## Results for crystals of two elements: maximum atomic spin moment and degree of spin polarisation near the Fermi level

The table lists the maximum atomic spin moment and degree of spin polarisation near the Fermi level of 17 crystals of two elements, calculated with LAK in VASP. These calculations were performed on structures previously relaxed with PBEsol.

```
crystal  structure  max. spin moment of an atom (μB)  degree of spin polarisation (%)
CrPb2       P6_422                               4.1                              6.4
FeNi3       I4/mmm                               3.1                             66.8
MnSn2       I4/mcm                               3.1                             21.2
Fe4N         Pm-3m                               3.0                             69.2
FeCu          R-3m                               2.9                             55.8
FeCo4       I4/mmm                               2.8                             62.4
CoO      rock salt                               2.7                            100.0
Fe2O3         R-3c                               2.4                             33.5
Co2Cu3        R-3m                               2.0                             45.5
LaCo5       P6/mmm                               1.8                             75.1
Al3Co2        R-3m                               1.4                             34.7
VO2       P4_2/mnm                               1.1                            100.0
TiAu     CsCl type                               0.9                             11.7
CuF2      P4_2/mnm                               0.8                            100.0
TiAu       WC type                               0.7                              4.3
TiAg3       I4/mmm                               0.7                             12.0
TiAu2       I4/mmm                               0.4                             43.8
```

- In this set of crystals, the degree of spin polarisation near the Fermi level varied without any apparent dependence on the maximum atomic spin moment.
- With 4.1 μB, CrPb2 showed the largest maximum atomic spin moment of all entries. At the other end, the maximum atomic spin moment of TiAu2 was 0.4 μB.
- The 4 crystals that contain titanium had a mean maximum atomic spin moment of 0.7 μB, compared with 2.4 μB for the remainder.